The table lists density, mean nearest-neighbour distance and formation energy for 8 crystals of space group Pmmm that contain tin, calculated with SevenNet-0 in SevenNet.

| crystal | density (g/cm³) | mean nearest-neighbour distance (Å) | formation energy (eV/atom) |
|---|---|---|---|
| Hf2GeSnO8 | 7.83 | 1.9946 | −2.58 |
| Ti2SiSnO8 | 4.83 | 1.9189 | −2.50 |
| TiSi2SnO8 | 4.93 | 1.8457 | −2.39 |
| HfSiSn2O8 | 6.88 | 1.9697 | −2.26 |
| Ge3SnO8 | 6.13 | 1.9274 | −1.62 |
| LiLaSnP2 | 4.97 | 2.6852 | −0.74 |
| NiAgPd4Sn2 | 10.51 | 2.8048 | −0.34 |
| CoNiPd4Sn2 | 10.50 | 2.7277 | −0.33 |

Formation energy ranges from −2.58 eV/atom for Hf2GeSnO8 to −0.33 eV/atom for CoNiPd4Sn2. In most pairs of crystals, the one with the larger mean nearest-neighbour distance also has the higher formation energy. An exception: Hf2GeSnO8 has a larger mean nearest-neighbour distance than TiSi2SnO8 (1.9946 Å, 1.8457 Å), while its formation energy of −2.58 eV/atom is lower than the −2.39 eV/atom of TiSi2SnO8.